### Table of electron affinity, band gap and ionisation energy for sheets that contain bismuth

This table contains calculated electron affinity, band gap and ionisation energy for 9 sheets that contain bismuth. Method: PBE0@PBE. Code: GPAW. The atomic positions and cell shapes come from an earlier relaxation with PBE+D3(BJ).

| crystal | form | electron affinity (eV) | band gap (eV) | ionisation energy (eV) |
|---|---|---|---|---|
| Bi2Te2Se | 3 layers | 4.37 | 1.013 | 5.38 |
| Bi2Te3 | 3 layers | 4.09 | 1.186 | 5.28 |
| Bi4Te2Se3S | 2 layers | 4.48 | 1.203 | 5.68 |
| Bi4Se3S3 | 2 layers | 4.76 | 1.603 | 6.37 |
| Bi2TeSe2 | 2 layers | 4.38 | 1.707 | 6.09 |
| Bi2Se3 | single layer | 4.55 | 2.075 | 6.62 |
| BiI3 | 3 layers | 3.44 | 3.759 | 7.20 |
| LiBiBr2Cl2 | 5 layers | 3.58 | 4.162 | 7.74 |
| LiBiCl4 | single layer | 3.93 | 4.570 | 8.50 |

A larger band gap mostly goes with a higher ionisation energy in these crystals. The trend does not hold for Bi2Te3 relative to Bi2Te2Se: band gap 1.186 eV against 1.013 eV, ionisation energy 5.28 eV against 5.38 eV. The crystal with the larger band gap thus has the lower ionisation energy. Of the crystals listed, LiBiCl4 has the largest band gap (4.570 eV) and Bi2Te2Se the smallest (1.013 eV).